Calculations with PBE, carried out in VASP, yielded the volume per atom and density of the 15 crystals that contain scandium shown in the table. Unlike the other columns, the mean atomic mass is derived directly from the formula rather than calculated.

```
crystal	structure	volume per atom (Å³)	density (g/cm³)	mean atomic mass (u)
ScS4	Pm-3m	23.52	2.45	35
Sc2SiS	P6/mmm	24.78	2.51	38
ScAl5	P4/mmm	17.41	2.86	30
ScAl2N3	P3m1	12.04	3.24	23
ScB2P3	P4mm	12.71	3.47	27
Sc2GaP3	P-4m2	17.59	3.97	42
ScGaS	P4/nmm	18.24	4.45	49
ScCd2	rutile	33.02	4.52	90
ScSb3S	P4mm	32.36	4.54	88
Sc2Cu3	P-3m1	18.84	4.95	56
Sc4Nb3C	P-43m	19.70	4.96	59
Sc4BSb3	P6_3/mmc	22.87	5.04	69
ScInTeSe	P6mm	29.57	5.14	92
ScW	P4/mmm	18.45	10.30	114
ScOs3	Pm-3n	15.83	16.14	154
```

A general tendency is observed for the density and the mean atomic mass to rise together. The tendency is not followed by ScAl2N3 and ScS4. Although the density of ScAl2N3 is higher (3.24 g/cm³ against 2.45 g/cm³), its mean atomic mass is lower than that of ScS4 (23 u against 35 u). Although the atoms of ScS4 are heavier on average than those of ScAl2N3, ScS4 is the less dense of the two. This is because its atoms take up more room, with a volume per atom of 23.52 Å³ compared with 12.04 Å³. Among the crystals listed, ScOs3 has the highest density, at 16.14 g/cm³, and ScS4 the lowest, at 2.45 g/cm³.